The table lists the minimum optical phonon frequency and basal-plane Drude plasma energy of 20 crystals that contain silicon, which we calculate with PBEsol in VASP 6.6.1.

| crystal | structure | min. optical phonon at Γ (cm⁻¹) | basal-plane Drude plasma energy (eV) |
|---|---|---|---|
| ZrV2Si2 | I4/mmm | 172.8 | 3.9 |
| WMoSi | R3m | 54.2 | 6.0 |
| NbWSi4 | P4/mmm | 165.4 | 4.3 |
| LiLaSi3 | I4mm | -67.3 | 6.8 |
| ZrNbSi2 | R-3m | 167.9 | 3.9 |
| TiVSi | P4/nmm | 134.7 | 4.3 |
| HfPdRuSi2 | I-4m2 | 94.6 | 4.2 |
| HfCo2Si2 | I4/mmm | 142.9 | 3.7 |
| VWSi4 | P4/mmm | 194.2 | 3.9 |
| AuPdSiSb | P3m1 | 52.5 | 6.9 |
| NiRuSi2 | P4mm | 162.1 | 2.9 |
| ZrTi2Si2 | I4/mmm | 167.9 | 4.2 |
| ZrFe2Si2 | I4/mmm | 161.7 | 3.7 |
| YAl2Si2 | P-3m1 | 151.4 | 5.6 |
| Ir3Si2 | P-3m1 | 139.8 | 6.6 |
| CoNiSi2 | P4/mmm | 119.8 | 5.5 |
| Co2NiSi3 | P4/mmm | 99.4 | 5.4 |
| ZrSi2N3 | P-3m1 | 118.8 | 7.2 |
| ZrRu2Si2 | I4/mmm | 105.0 | 4.4 |
| IrRuSiGe | P4mm | 52.2 | 6.1 |

ZrSi2N3 gives the highest basal-plane Drude plasma energy, 7.2 eV. At the other end, NiRuSi2 gives 2.9 eV. Crystals with a higher minimum optical phonon frequency mostly have a lower basal-plane Drude plasma energy. YAl2Si2 departs from this tendency. Its minimum optical phonon frequency is higher than that of HfPdRuSi2 (151.4 cm⁻¹ against 94.6 cm⁻¹), but its basal-plane Drude plasma energy is higher (5.6 eV against 4.2 eV). In this table, a negative frequency stands for an imaginary one. An imaginary frequency shows that the structure is not stable in this form.